Calculated quantities: density of states near the Fermi level and work function. Set: 8 films with (111) faces. Method: PBE. Program: SIESTA 5.4.2. Structures used in these calculations had been relaxed with PBEsol.

<table>
<tr><th>crystal</th><th>crystal structure</th><th>film</th><th>DOS within 0.2 eV of the Fermi level (states/eV per atom)</th><th>work function (eV)</th></tr>
<tr><td>VIr3(111)</td><td>Cu3Au type</td><td>11.0 Å</td><td>0.8</td><td>5.127</td></tr>
<tr><td>Au(111)</td><td>fcc</td><td>18.8 Å</td><td>0.3</td><td>5.072</td></tr>
<tr><td>NiCu3(111)</td><td>Cu3Au type</td><td>8.2 Å</td><td>0.5</td><td>4.857</td></tr>
<tr><td>TiPd3(111)</td><td>Cu3Au type</td><td>4.5 Å</td><td>0.9</td><td>4.805</td></tr>
<tr><td>TaCo3(111)</td><td>Cu3Au type</td><td>10.4 Å</td><td>1.4</td><td>4.651</td></tr>
<tr><td>Sc9Al2In(111)</td><td>–</td><td>8 Å, Al at the surface</td><td>1.5</td><td>3.171</td></tr>
<tr><td>Mg2Sc9In(111)</td><td>–</td><td>8 Å, Mg at the surface</td><td>1.7</td><td>3.108</td></tr>
<tr><td>Ti2Ni(111)</td><td>antifluorite</td><td>16.7 Å</td><td>1.7</td><td>2.261</td></tr>
</table>

Of all entries, VIr3(111) has the largest work function, 5.127 eV, and Ti2Ni(111) the smallest, 2.261 eV. A higher density of states near the Fermi level is mostly accompanied by a smaller work function. Compare VIr3(111) (density of states near the Fermi level 0.8 states/eV per atom, work function 5.127 eV) with Au(111) (density of states near the Fermi level 0.3 states/eV per atom, work function 5.072 eV). Here the crystal with the higher density of states near the Fermi level has the larger work function.